The table below lists the maximum zone-centre phonon frequency without LO shift, Young's modulus, elastic constant C44 and elastic constant C12 of 11 crystals that contain arsenic, all calculated with optB88-vdW in CP2K.

\begin{tabular}{lrrrr}
\hline
crystal & max. phonon at Γ, no LO shift (cm⁻¹) & Young's modulus (GPa) & C44 (GPa) & C12 (GPa) \\
\hline
CdPbAs2 (I-42d) & 188.7 & 44 & 23 & 35.04 \\
As2Te2Se (R-3m) & 211.4 & 54 & 16 & 21.06 \\
SrCa2As2 (P-3m1) & 213.7 & 56 & 32 & 31.37 \\
TaAs (WC type) & 240.5 & 257 & 173 & 97.52 \\
GaAs (zinc blende) & 252.6 & 93 & 48 & 41.19 \\
Al2SbAs (R3m) & 345.9 & 86 & 31 & 31.79 \\
AlAs (zinc blende) & 349.4 & 104 & 54 & 47.87 \\
AlGa2As2P (I-4m2) & 379.9 & 107 & 55 & 20.93 \\
Al4As3P (P-43m) & 390.4 & 109 & 56 & 50.66 \\
Al3As2P (I-4m2) & 422.7 & 110 & 57 & 25.32 \\
Al3BAs2P2 (P3m1) & 656.8 & 125 & 40 & 48.08 \\
\hline
\end{tabular}

Among these crystals, Al3BAs2P2 has the highest maximum zone-centre phonon frequency without LO shift (656.8 cm⁻¹). The lowest value, 188.7 cm⁻¹, is found for CdPbAs2. As a general pattern, the Young's modulus tends to be higher where the maximum zone-centre phonon frequency without LO shift is higher. Some crystals may not follow it. Looking closely, AlGa2As2P and TaAs do not fit the pattern. The maximum zone-centre phonon frequency without LO shift is 379.9 cm⁻¹ for AlGa2As2P and 240.5 cm⁻¹ for TaAs, while the Young's modulus is 107 GPa for AlGa2As2P and 257 GPa for TaAs, so the Young's modulus of AlGa2As2P is lower. The 4 crystals that contain phosphorus have a mean maximum zone-centre phonon frequency without LO shift of 462.4 cm⁻¹. For the others, the mean is 257.5 cm⁻¹.